# Crystals that contain nitrogen: minimum optical phonon frequency and mean nearest-neighbour distance

For 15 crystals that contain nitrogen, minimum optical phonon frequency and mean nearest-neighbour distance were computed. The method was rev-vdW-DF2, and the program was VASP 6.6.1. The table shows the results. The mean atomic mass comes from the formula, not from the calculations.

| crystal | structure | min. optical phonon at Γ (cm⁻¹) | mean nearest-neighbour distance (Å) | mean atomic mass (u) |
|---|---|---|---|---|
| InBPN | P3m1 | -63 | 2.083 | 42.7 |
| AlB2N3 | R-3c | 12 | 1.520 | 15.1 |
| Al2PN | Amm2 | -227 | 1.948 | 24.7 |
| ScInN2 | R-3m | 132 | 2.276 | 46.9 |
| CuN2 | fluorite | 335 | 2.067 | 30.5 |
| ScBN2 | P-6m2 | -446 | 1.834 | 20.9 |
| ScBN2 | P-3m1 | -66 | 1.844 | 20.9 |
| Al2B2AsN3 | Pmm2 | -272 | 1.641 | 24.1 |
| Al2PN | P-3m1 | 144 | 2.212 | 24.7 |
| CoN2 | CdI2 type | -253 | 1.886 | 29.0 |
| TaN | NiAs type | 120 | 2.211 | 97.5 |
| MgGeN2 | P3m1 | 156 | 1.886 | 31.2 |
| ZrN | NiAs type | 178 | 2.291 | 52.6 |
| B3PN2 | P-6m2 | -397 | 1.643 | 15.2 |
| B2AsN | P-6m2 | -274 | 1.764 | 27.6 |

The minimum optical phonon frequency is highest for CuN2 (335 cm⁻¹) and lowest for ScBN2 (P-6m2) (-446 cm⁻¹). A larger mean nearest-neighbour distance mostly goes with a higher minimum optical phonon frequency. Compare ScInN2 and CuN2. For ScInN2, the mean nearest-neighbour distance is 2.276 Å, for CuN2 it is 2.067 Å. So the mean nearest-neighbour distance of ScInN2 is larger. But the minimum optical phonon frequency of ScInN2, 132 cm⁻¹, is lower than that of CuN2, 335 cm⁻¹. Compare ScBN2 (P-6m2) and ScBN2 (P-3m1). The mean nearest-neighbour distance is 1.834 Å and 1.844 Å, nearly equal. The minimum optical phonon frequency is -446 cm⁻¹ and -66 cm⁻¹, clearly different. Phonon frequencies follow. By convention, imaginary frequencies appear with a negative sign. A structure with an imaginary frequency is not stable in this form.